**Numerical results for crystals of space group I4/mmm that contain oxygen: mean nearest-neighbour distance, density and formation energy**

Listed below are 8 crystals of space group I4/mmm that contain oxygen with their mean nearest-neighbour distance, density and formation energy, calculated in VASP at the PBEsol level. The column of mean atomic mass is derived from the formula alone.

\begin{tabular}{lrrrr}
\hline
crystal & mean nearest-neighbour distance (Å) & mean atomic mass (u) & density (g/cm³) & formation energy (eV/atom) \\
\hline
Y2AgO4 & 2.1552 & 50 & 6.37 & -2.58 \\
Sn5Se4O & 2.7121 & 93 & 6.29 & -0.46 \\
Cs2NiO2 & 2.2194 & 71 & 4.67 & -1.15 \\
La4Co3O10 & 2.0602 & 52 & 7.53 & -2.52 \\
Sn2Pb3O7 & 2.1701 & 81 & 9.31 & -1.38 \\
Ba2Hg3As2O2 & 2.6235 & 118 & 9.07 & -0.99 \\
Pb4Sb2O & 2.7161 & 155 & 9.36 & -0.24 \\
Ba2SiO4 & 2.0676 & 52 & 6.35 & -2.84 \\
\hline
\end{tabular}

Pb4Sb2O shows the largest mean nearest-neighbour distance in the table, 2.7161 Å. The smallest mean nearest-neighbour distance, 2.0602 Å, belongs to La4Co3O10. Ordering the crystals by formation energy shows that the mean nearest-neighbour distance is generally larger where the formation energy is higher. Compared with Y2AgO4, La4Co3O10 has a higher formation energy (−2.52 eV/atom against −2.58 eV/atom) but a mean nearest-neighbour distance that is smaller (2.0602 Å against 2.1552 Å). This pair runs against the tendency.